Fermi velocity, volume per atom, density and formation energy in a set of crystals of three elements

This section reports calculated Fermi velocity, volume per atom, density and formation energy for 16 crystals of three elements. All values come from PBEsol calculations carried out in VASP.

| crystal | mean Fermi velocity (×10⁵ m/s) | volume per atom (Å³) | density (g/cm³) | formation energy (eV/atom) |
|---|---|---|---|---|
| B2SbN (P-4m2) | 6.345 | 11.8 | 5.55 | 0.544 |
| NiPtIr2 (P3m1) | 3.120 | 13.6 | 19.51 | 0.071 |
| CuBiTe2 (R-3m) | 6.992 | 25.7 | 8.52 | −0.057 |
| MgRuP2 (R3m) | 3.539 | 20.2 | 3.85 | −0.058 |
| LiIn2Ag (F-43m) | 11.037 | 19.7 | 7.25 | −0.142 |
| LiAgPd2 (Heusler) | 3.308 | 14.6 | 9.28 | −0.166 |
| TaNiSi2 (I4/mmm) | 2.997 | 13.3 | 9.26 | −0.262 |
| ZnCuPt2 (Heusler) | 9.709 | 13.5 | 15.94 | −0.358 |
| TaSiGe (I4mm) | 7.647 | 15.1 | 10.29 | −0.369 |
| InPd2Sb (P4/mmm) | 6.799 | 18.1 | 10.33 | −0.371 |
| Sc2InCo (P4/mmm) | 4.229 | 18.2 | 6.00 | −0.441 |
| Ca2AgSn (Amm2) | 4.301 | 26.8 | 4.76 | −0.490 |
| TiPd2Sn (Heusler) | 3.379 | 16.2 | 9.70 | −0.639 |
| Ca2CdSb (Amm2) | 4.824 | 28.9 | 4.52 | −0.704 |
| MgZrAs2 (R-3m) | 6.245 | 20.3 | 5.42 | −0.813 |
| Hf2SiO (R-3m) | 3.711 | 14.9 | 11.19 | −1.351 |

At 11.037 ×10⁵ m/s, the Fermi velocity of LiIn2Ag exceeds that of every other entry, and at 2.997 ×10⁵ m/s, the Fermi velocity of TaNiSi2 is below all the rest. The volume per atom and the Fermi velocity do not appear to be related in any consistent way here. The 3 crystals that contain indium have a mean Fermi velocity of 7.355 ×10⁵ m/s, against 5.086 ×10⁵ m/s for the rest.